Outward shift of the neighbours, defect formation energy and maximum shift of a host atom across point defects in crystals that contain titanium

For each of 21 point defects in crystals that contain titanium, we calculated the outward shift of the neighbours, defect formation energy and maximum shift of a host atom with PET-OMAD-S, using UPET.

| crystal | crystal structure | defect | mean outward shift of neighbours (Å) | defect formation energy (eV) | max. shift of a host atom (Å) |
|---|---|---|---|---|---|
| TiTaSiC3 | Imm2 | Ta vacancy, cell of 29 atoms | 0.242 | 5.125 | 0.25 |
| TiNbSi4 | Amm2 | Si vacancy (site 1 of 4), cell of 29 atoms | -0.036 | 0.447 | 0.23 |
| TiSiGe | P2/c | Si vacancy, cell of 23 atoms | -0.016 | 2.119 | 0.17 |
| Ti3TaSi4 | Pmmm | Ta vacancy, cell of 31 atoms | -0.044 | 1.272 | 0.15 |
| Ti5Te4 | I4/m | Ti vacancy (12-fold site), cell of 26 atoms | -0.030 | 0.578 | 0.13 |
| TiNbRu2 | P4/mmm | Ru-on-Ti antisite, cell of 32 atoms | 0.096 | 2.598 | 0.11 |
| Ti5CN4 | C2/m | Ti vacancy (next to 1 C and 5 N), cell of 29 atoms | 0.060 | 4.445 | 0.10 |
| Ti4Nb3Al9 | P4/mmm | Al-on-Ti antisite (site 3 of 3), cell of 32 atoms | -0.004 | 0.639 | 0.09 |
| HfTi4N4 | I4/m | Ti vacancy, cell of 35 atoms | 0.052 | 3.951 | 0.09 |
| HfTi2NbN4 | C2/m | N vacancy (next to 2 Hf, 1 Nb and 3 Ti), cell of 31 atoms | 0.033 | 2.764 | 0.09 |
| TiFe4Si3 | P4/mmm | Si vacancy (site 3 of 3), cell of 31 atoms | 0.033 | 2.362 | 0.08 |
| Hf2Ti3CN4 | R-3m | Ti vacancy (site 2 of 2), cell of 39 atoms | 0.078 | 3.847 | 0.08 |
| Ti2CN | Pmmn | Ti vacancy (next to 2 C and 4 N), cell of 31 atoms | 0.061 | 5.943 | 0.08 |
| Ti3CN2 | P-3m1 | N vacancy, cell of 23 atoms | 0.059 | 3.135 | 0.07 |
| Ti2AlN | Cmcm | N vacancy, −0.5% biaxial strain in the (10-10) plane, cell of 31 atoms | 0.039 | 4.993 | 0.05 |
| HfTi2N3 | I4/mmm | Ti-on-Hf antisite, cell of 30 atoms | -0.032 | -0.050 | 0.04 |
| Ti3TlC | Pm-3m | Tl vacancy, cell of 34 atoms | -0.038 | 2.842 | 0.04 |
| Ti3Hg | Pm-3n | Hg vacancy, cell of 31 atoms | -0.034 | 2.560 | 0.03 |
| TiTa2WSi4 | Pmm2 | Ta-on-Ti antisite, cell of 32 atoms | 0.013 | 0.479 | 0.02 |
| Ti4AlInC2 | P-6m2 | Ti-on-In antisite, −1.5% biaxial strain in the (0001) plane, cell of 32 atoms | -0.004 | 0.744 | 0.02 |
| TiTaNb2C4 | P2/m | Nb-on-Ta antisite, cell of 32 atoms | 0.012 | 0.216 | 0.01 |

At the two ends of the defect formation energy range stand the Ti vacancy in Ti2CN, at the top with 5.943 eV, and the Ti-on-Hf antisite in HfTi2N3, at the bottom with -0.050 eV. Crystals with a higher defect formation energy tend to have a larger outward shift of the neighbours as well, though not without exceptions. The Tl vacancy in Ti3TlC goes against the trend when set beside the Ta-on-Ti antisite in TiTa2WSi4. Its defect formation energy is higher, 2.842 eV against 0.479 eV, while its outward shift of the neighbours is smaller, -0.038 Å against 0.013 Å. Mean defect formation energy: 3.628 eV for the 8 crystals that contain nitrogen, 1.691 eV for all others.

All defects considered here are neutral. Their energies refer to exchanging atoms with the pure elements.